This table gathers calculated values of the gap between filled and empty levels and distance to the site's neighbours for 8 point defects in crystals that contain magnesium. All of them come from PBEsol calculations run in the unnamed plane-wave code.

```
crystal     crystal structure                             defect  gap between filled and empty levels (eV)  mean distance to neighbours (Å)
MgZn3O4                 P-4m2          N-doped, cell of 32 atoms                                     0.000                             1.93
KMgScN2                 P-4m2         In-doped, cell of 40 atoms                                     0.000                             2.19
Mg2SiO4                 P-3m1         In-doped, cell of 42 atoms                                     0.000                             2.04
Mg2C             antifluorite                           6.25% Se                                     0.285                             2.43
MgTiO3                      –  As-doped, sheet, cell of 30 atoms                                     0.843                             2.72
MgCd5S6                  P3m1         Se-doped, cell of 36 atoms                                     1.200                             2.61
Mg2InAgTe4              I-42m         Sc-doped, cell of 40 atoms                                     1.264                             2.77
Mg2GeO4                spinel         Cd-doped, cell of 56 atoms                                     2.700                             2.23
```

Across the table, crystals with a larger distance to the site's neighbours mostly have a larger gap between filled and empty levels as well, although the link is not strict. The comparison between As-doped MgTiO3 and Cd-doped Mg2GeO4 departs from this pattern, since As-doped MgTiO3 has the larger distance to the site's neighbours, 2.72 Å against 2.23 Å, while its gap between filled and empty levels is smaller, 0.843 eV against 2.700 eV.